**Change in volume per atom and distance to the site's neighbours, calculated for point defects in crystals that contain tin**

We calculated change in volume per atom and distance to the site's neighbours for 13 point defects in crystals that contain tin with PET-OMat-S, running UPET. The values follow.

```
crystal     crystal structure                      defect  change in volume (%)  mean distance to neighbours (Å)
SnC                      P3m1  Sb-doped, cell of 30 atoms                  -0.1                            2.170
Li2Sn5                 P4/mbm                      10% Bi                   2.5                            3.162
SiSn2C                   P3m1                     11.1% N                   0.4                            2.350
GeSnO4                   Cmmm  Cr-doped, cell of 24 atoms                   0.0                            1.956
Si3Ge3Sn2                 R3m                    16.7% Ga                  -0.1                            2.617
SnSe                rock salt                    6.25% Bi                   0.4                            3.030
SnSb                rock salt  Si-doped, cell of 32 atoms                  -1.3                            2.907
Sn4As3                   R-3m  Ga-doped, cell of 28 atoms                  -2.0                            2.649
Si2SnC3                  P3m1   B-doped, cell of 24 atoms                   1.0                            2.082
Sn4PbTe4Se             I4/mmm                      25% Sb                  -1.5                            3.133
SnS2                 I4_1/amd  Fe-doped, cell of 24 atoms                  -2.2                            2.307
Si5Sn                    Imm2                       4% Al                   1.1                            2.450
Si2Ge3SnN8                 Pm   C-doped, cell of 28 atoms                   0.7                            1.867
```

No clear link between change in volume per atom and distance to the site's neighbours appears here. Split by whether they contain germanium, the crystals give mean distances to the site's neighbours of 2.147 Å for the 3 that do and 2.624 Å for the others. Li2Sn5 with 10% Bi has the largest distance to the site's neighbours in the table, 3.162 Å. The smallest belongs to C-doped Si2Ge3SnN8, with 1.867 Å.